Using the unnamed code with PBEsol, I calculated the distance to the site's neighbours and change in volume per atom of 10 point defects in crystals that contain cadmium, and these are the values.

```
crystal,crystal structure,defect,mean distance to neighbours (Å),change in volume (%)
NaCdSb,Pnma,"In-doped, cell of 24 atoms",2.925,0.6
ZnCdSi2P4,I-4,"Au-doped, cell of 40 atoms",2.402,-0.8
ZnCd5Se2S4,Cm,"Cl-doped, cell of 24 atoms",2.728,2.5
Cd5Se2S3,R3m,12.5% Sb,2.726,0.9
Cd5HgO6,C2/m,"Zn-doped, cell of 36 atoms",2.214,-1.3
ZnCdO2,Pmn2_1,25% In,2.119,-0.1
Mg2Cd3Se5,I-4m2,"As-doped, cell of 50 atoms",2.573,0.0
Zn3Cd2Se4S,R3m,"Mg-doped, cell of 40 atoms",2.479,-0.4
Cd3Se2S,Cm,8.33% Br,2.862,1.7
CdP2,Pna2_1,"Tl-doped, cell of 24 atoms",2.709,2.0
```

The largest change in volume per atom I found is that of Cl-doped ZnCd5Se2S4 (2.5 %). The smallest change in volume per atom is that of Zn-doped Cd5HgO6 (-1.3 %). Most crystals with a larger distance to the site's neighbours also have a larger change in volume per atom. An exception to this tendency: In-doped NaCdSb has a distance to the site's neighbours of 2.925 Å, above the 2.709 Å of Tl-doped CdP2, but its change in volume per atom (0.6 %) is smaller than that of Tl-doped CdP2 (2.0 %). Taking the 4 crystals that contain sulfur separately, I get a mean change in volume per atom of 1.2 %. The other crystals average 0.1 %.